## Computed effective electron mass and elastic constant C11 for a set of crystals of space group Fm-3m

Calculated effective electron mass and elastic constant C11 are given below for 13 crystals of space group Fm-3m. All values were obtained with PBEsol using VASP.

| crystal | electron mass (mₑ) | C11 (GPa) |
|---|---|---|
| BaCaSn2O6 | 0.19 | 298 |
| Cs2NaYBr6 | 1.18 | 37 |
| Cs2SnCl6 | 0.55 | 17 |
| Sr2TiPbO6 | 0.38 | 285 |
| CaTi2SnO6 | 0.58 | 340 |
| Cs2LiGaCl6 | 0.48 | 36 |
| Sr2TaGaO6 | 1.05 | 298 |
| BaCaZr2O6 | 0.49 | 337 |
| Cs2AgBiBr6 | 0.28 | 46 |
| LaYAl2O6 | 0.48 | 382 |
| K2SeBr6 | 0.31 | 22 |
| Sr6HfO8 | 0.46 | 179 |
| Ba2ZnWO6 | 1.44 | 198 |

The effective electron mass shows no obvious dependence on the elastic constant C11 across the table. Splitting the table, the 8 crystals that contain oxygen give a mean elastic constant C11 of 290 GPa, while the others give 32 GPa.